### Films that contain tin: computed mean nearest-neighbour distance, work function, density of states near the Fermi level and surface energy

Here are 9 films that contain tin. For each one we give the mean nearest-neighbour distance, work function, density of states near the Fermi level and surface energy, calculated with PBEsol in VASP.

| crystal | crystal structure | film | mean nearest-neighbour distance (Å) | work function (eV) | DOS within 0.2 eV of the Fermi level (states/eV per atom) | surface energy (J/m²) |
|---|---|---|---|---|---|---|
| Mg3Sn(0001) | P6_3/mmc | 7.8 Å | 3.13 | 3.66 | 0.591 | 0.57 |
| Cu3AuSn4(10-10) | P-3m1 | 10.8 Å | 2.58 | 4.39 | 0.456 | 0.89 |
| LiSnSb(100) | Cmc2_1 | 4.3 Å | 2.77 | 3.80 | 0.459 | 0.47 |
| PdPtSnSb(11-20) | P3m1 | 6.2 Å | 2.63 | 4.51 | 0.474 | 1.07 |
| AuSn4(001) | Ccce | 9.8 Å | 2.77 | 4.38 | 0.463 | 0.59 |
| PtSn(10-10) | NiAs type | 3.6 Å | 2.64 | 4.50 | 0.510 | 1.09 |
| CuAgSn(001) | I4/mmm | 12.6 Å | 2.69 | 4.43 | 0.349 | 0.61 |
| Ni2AuSn(110) | Heusler | 8.6 Å | 2.59 | 4.86 | 0.632 | 1.24 |
| PdSn(001) | Pnma | 6.3 Å | 2.65 | 4.32 | 0.524 | 1.06 |

Crystals with a higher surface energy tend to have a larger work function as well. Take PdSn(001) and CuAgSn(001). The surface energy of PdSn(001) is higher, 1.06 J/m² against 0.61 J/m². But its work function is smaller, 4.32 eV against 4.43 eV. The work function spans a range from 3.66 eV for Mg3Sn(0001) to 4.86 eV for Ni2AuSn(110). The 3 crystals that contain gold have a mean work function of 4.54 eV. For the others the mean is 4.20 eV.